## Crystals that contain cobalt and their degree of spin polarisation near the Fermi level, net spin moment per atom and density of states near the Fermi level

The table lists 15 crystals that contain cobalt. For each, it gives the degree of spin polarisation near the Fermi level, net spin moment per atom and density of states near the Fermi level. All values were calculated with RPBE in SIESTA. The structures came from an earlier relaxation. That relaxation used PBE.

```
crystal,degree of spin polarisation (%),net moment per atom (μB),DOS within 0.2 eV of the Fermi level (states/eV per atom)
Al4CoRhIr2 (P4/mmm),39.0,0.06,0.2
Al2CoPt (P4/mmm),25.4,0.20,0.3
Co2PdRuGe4 (Pm),13.2,0.13,0.4
SrCo2CO (Fmmm),1.6,0.03,0.5
Co2PbCO (Fmmm),3.4,0.05,0.5
CoCu (P-3m1),40.1,0.81,0.5
HfCoNiSi2 (I-4m2),2.6,0.11,0.7
HfCo (CsCl type),24.2,0.45,0.7
Fe3CoB4 (Pm),66.8,0.45,0.7
Ti3CoRuMo (P4mm),3.8,0.06,0.8
Fe2CoPt (R3m),56.9,1.89,0.8
MnFeCo2Ni4 (Pmm2),42.0,1.48,0.8
FeCoNi (Imm2),71.7,1.66,1.1
CoPd (P3m1),66.8,1.07,1.2
MnCo2Ni (Pmm2),3.0,1.62,1.4
```

MnCo2Ni has the highest density of states near the Fermi level in the table, at 1.4 states/eV per atom. Al4CoRhIr2 has the lowest, at 0.2 states/eV per atom. Compare the density of states near the Fermi level with the net spin moment per atom. Crystals with a higher density of states near the Fermi level mostly have a larger net spin moment per atom too. This is a tendency, not a rule. Ti3CoRuMo and CoCu break this trend. Ti3CoRuMo has the higher density of states near the Fermi level of the two, 0.8 states/eV per atom against 0.5 states/eV per atom. Yet its net spin moment per atom is smaller: 0.06 μB against 0.81 μB. Averages help here. The 4 crystals that contain nickel reach a mean density of states near the Fermi level of 1.0 states/eV per atom. The rest give a mean of 0.6 states/eV per atom.